We report the density, lattice parameter a and band gap of 6 crystals of space group I4/mmm that contain carbon. All values were computed with PBE in SIESTA 5.4.2.

| crystal | density (g/cm³) | a (Å) | band gap (eV) |
|---|---|---|---|
| Ta4NbC5 | 13.0 | 3.168 | 0.00 |
| YNi2B2C | 6.1 | 3.534 | 0.00 |
| MgC2 | 2.1 | 3.621 | 1.51 |
| CaC2 | 2.2 | 3.895 | 1.28 |
| SrC2 | 3.2 | 4.134 | 1.66 |
| Zr4As4C | 4.7 | 4.675 | 0.00 |

Along the series MgC2 1.51 eV, CaC2 1.28 eV, SrC2 1.66 eV, one element moves down its group. The band gap does not change in one direction throughout. A higher density usually goes with a smaller band gap in this set. An exception appears for SrC2 and MgC2. Their densities are 3.2 g/cm³ and 2.1 g/cm³, so the density of SrC2 is higher. Their band gaps are 1.66 eV and 1.51 eV, so the band gap of SrC2 is larger.